This table holds calculated electron affinity and band gap for 15 films with (10-10) faces. The method was LDA, and the program was GPAW. The structures used here had been relaxed with PBEsol.

```
crystal                crystal structure                     film  electron affinity (eV)  band gap (eV)
K2GeF6(10-10)                      P-3m1                   19.5 Å                    1.87          5.809
SiC(10-10)                        P6_3mc         10.7 Å, H-capped                    2.64          2.505
MgO(10-10)                      wurtzite                   11.4 Å                    2.91          2.859
MgZnCdTe3(10-10)                  P6_3mc                    7.7 Å                    3.95          1.628
Sn(10-10)                       P6_3/mmc          8.0 Å, H-capped                    3.98          0.561
AlAs(10-10)                            –  14 Å, As at the surface                    3.99          1.417
Al4As3P(10-10)                         –   14 Å, P at the surface                    4.05          1.514
GaN(10-10)                      wurtzite                    5.5 Å                    4.10          1.977
Al2Ga2In2As3P3(10-10)                  –    7 Å, P at the surface                    4.30          1.169
Al3GaIn2N6(10-10)                      –   9 Å, In at the surface                    4.32          1.194
Mg4CdO5(10-10)                         –  14 Å, Cd at the surface                    4.41          1.427
Mg2Zn3SnO6(10-10)                      –  10 Å, Sn at the surface                    4.41          1.173
CdTe(10-10)                     wurtzite                   15.8 Å                    4.46          0.990
HgS(10-10)                        P6_3mc                    7.2 Å                    4.91          0.234
GaIn3N4(10-10)                         –  12 Å, Ga at the surface                    5.42          0.415
```

K2GeF6(10-10) has the largest band gap in the table, 5.809 eV. The smallest belongs to HgS(10-10), with 0.234 eV. Electron affinity and band gap tend to move in opposite directions in this table. The tendency fails for Mg4CdO5(10-10) and Sn(10-10): electron affinity 4.41 eV against 3.98 eV, band gap 1.427 eV against 0.561 eV. The crystal with the larger electron affinity, Mg4CdO5(10-10), has the larger band gap.